## Table of mean nearest-neighbour distance and minimum optical phonon frequency for crystals that contain nickel

The table lists the mean nearest-neighbour distance and minimum optical phonon frequency of 10 crystals that contain nickel, calculated with PET-MAD-S 1.6 in UPET.

```json
[
  {"crystal": "HfTiNi2Sn2", "structure": "Pmn2_1", "mean nearest-neighbour distance (Å)": 2.5598, "min. optical phonon at Γ (cm⁻¹)": 77.5},
  {"crystal": "LiNiIO6", "structure": "P312", "mean nearest-neighbour distance (Å)": 1.9097, "min. optical phonon at Γ (cm⁻¹)": 195.1},
  {"crystal": "NiSi2", "structure": "fluorite", "mean nearest-neighbour distance (Å)": 2.3252, "min. optical phonon at Γ (cm⁻¹)": 324.7},
  {"crystal": "TiNiSi", "structure": "half-Heusler", "mean nearest-neighbour distance (Å)": 2.3961, "min. optical phonon at Γ (cm⁻¹)": 313.5},
  {"crystal": "NiPdSi2", "structure": "P4mm", "mean nearest-neighbour distance (Å)": 2.3608, "min. optical phonon at Γ (cm⁻¹)": 138.4},
  {"crystal": "AlNiCu2", "structure": "F-43m", "mean nearest-neighbour distance (Å)": 2.4714, "min. optical phonon at Γ (cm⁻¹)": 174.4},
  {"crystal": "NiAs", "structure": "NiAs type", "mean nearest-neighbour distance (Å)": 2.4268, "min. optical phonon at Γ (cm⁻¹)": 113.6},
  {"crystal": "CoNiSi4", "structure": "P4/mmm", "mean nearest-neighbour distance (Å)": 2.3012, "min. optical phonon at Γ (cm⁻¹)": 195.5},
  {"crystal": "SrNi2As2", "structure": "I4/mmm", "mean nearest-neighbour distance (Å)": 2.5284, "min. optical phonon at Γ (cm⁻¹)": 10.6},
  {"crystal": "CoNiAs2", "structure": "P-3m1", "mean nearest-neighbour distance (Å)": 2.3950, "min. optical phonon at Γ (cm⁻¹)": 124.2}
]
```

The mean nearest-neighbour distance is largest for HfTiNi2Sn2 (2.5598 Å) and smallest for LiNiIO6 (1.9097 Å). Crystals with a higher minimum optical phonon frequency mostly have a smaller mean nearest-neighbour distance. NiSi2 departs from this pattern relative to LiNiIO6. Its minimum optical phonon frequency is higher, 324.7 cm⁻¹ against 195.1 cm⁻¹, while its mean nearest-neighbour distance is larger, 2.3252 Å against 1.9097 Å. Another case runs against the trend: TiNiSi has a higher minimum optical phonon frequency than NiPdSi2 (313.5 cm⁻¹ and 138.4 cm⁻¹), but the mean nearest-neighbour distance of TiNiSi is larger, with 2.3961 Å against 2.3608 Å. Although their minimum optical phonon frequencies are close (195.1 cm⁻¹ for LiNiIO6, 195.5 cm⁻¹ for CoNiSi4), the mean nearest-neighbour distance of LiNiIO6 is 1.9097 Å and that of CoNiSi4 is 2.3012 Å.